The table contains 15 films that contain antimony. For each crystal it shows the electron affinity and minimum direct gap, calculated with HSE06@PBE in GPAW 26.7.0. Before these calculations, the structures had been relaxed with r2SCAN, which is a different method.

```
crystal,crystal structure,film,electron affinity (eV),minimum direct gap (eV)
Na3Sb(0001),P6_3/mmc,14.3 Å,2.1,1.081
CsSbF6(11-20),R-3,3.8 Å,3.1,8.136
BaCdSbF(100),P4/nmm,4.6 Å,2.7,1.173
PbSbAsO6(11-20),P312,7.8 Å,4.1,4.190
Ga6Sb2AsP3(100),C2,12.3 Å,3.8,1.436
ZnSb(001),Pbca,4.0 Å,3.5,1.615
AlInSbP(11-20),R3m,10.8 Å,3.9,1.415
Ga3Sb2P(010),Imm2,18.7 Å,4.0,0.916
AlIn2Sb3(100),I-4m2,9.2 Å,3.6,1.361
InAlSb2(11-20),P3m1,6.7 Å,4.2,1.523
AlSb(110),zinc blende,11.0 Å,4.0,1.808
AlIn2Sb2As(010),Imm2,6.6 Å,4.3,1.097
NaMgSb(100),P4/nmm,11.5 Å,3.1,1.447
NaSbO2(001),C2/c,10.9 Å,2.8,2.713
Al5SbAs3P(010),Cm,8.1 Å,3.9,1.848
```

Of all crystals in the table, AlIn2Sb2As(010) has the largest electron affinity and Na3Sb(0001) the smallest. The minimum direct gap does not follow the electron affinity in any clear way for these crystals. The 3 crystals that contain sodium have a mean electron affinity of 2.7 eV. The mean for the other crystals is 3.8 eV.